# Calculated density, formation energy and density of states near the Fermi level for crystals of four elements

The numbers below are calculated, not measured: density, formation energy and density of states near the Fermi level for 13 crystals of four elements, obtained with revPBE in GPAW.

| crystal | density (g/cm³) | formation energy (eV/atom) | DOS within 0.2 eV of the Fermi level (states/eV per atom) |
|---|---|---|---|
| ZrTaCN (P3m1) | 10.51 | -1.00 | 0.22 |
| TiTaCN (P3m1) | 9.94 | -0.93 | 0.28 |
| HfPtRuSi2 (I-4m2) | 11.11 | -0.74 | 0.38 |
| HfPdRuSi2 (I-4m2) | 9.29 | -0.66 | 0.43 |
| TiTa2VC2 (P3m1) | 10.14 | -0.56 | 0.66 |
| Ta2NbVC2 (P3m1) | 10.88 | -0.56 | 0.36 |
| Ta2VMoC2 (P3m1) | 11.29 | -0.48 | 0.43 |
| Ta2VWC2 (P3m1) | 13.15 | -0.47 | 0.42 |
| TaMoCN (P3m1) | 11.82 | -0.40 | 0.41 |
| Y2MgAg2Sn (P3m1) | 6.00 | -0.37 | 0.86 |
| Li2Y2MgSn (P-6m2) | 3.69 | -0.26 | 0.95 |
| TaSi2Ge2C (P3m1) | 5.81 | 0.28 | 0.48 |
| ZrZnAgC2 (I-4m2) | 4.92 | 0.41 | 0.44 |

In this set, Li2Y2MgSn has the highest density of states near the Fermi level, 0.95 states/eV per atom, and ZrTaCN the lowest, 0.22 states/eV per atom. Looking down the columns, crystals with a higher density of states near the Fermi level usually also show a higher formation energy. For TiTa2VC2 and TaMoCN, the density of states near the Fermi level is 0.66 states/eV per atom and 0.41 states/eV per atom, and the formation energy is -0.56 eV/atom and -0.40 eV/atom. Here the crystal with the higher density of states near the Fermi level has the lower formation energy, against the tendency. Splitting the table helps here: 9 crystals contain carbon, with a mean density of states near the Fermi level of 0.41 states/eV per atom, while the others average 0.66 states/eV per atom.

As a rule, revPBE overestimates volumes slightly, so the densities come out slightly low.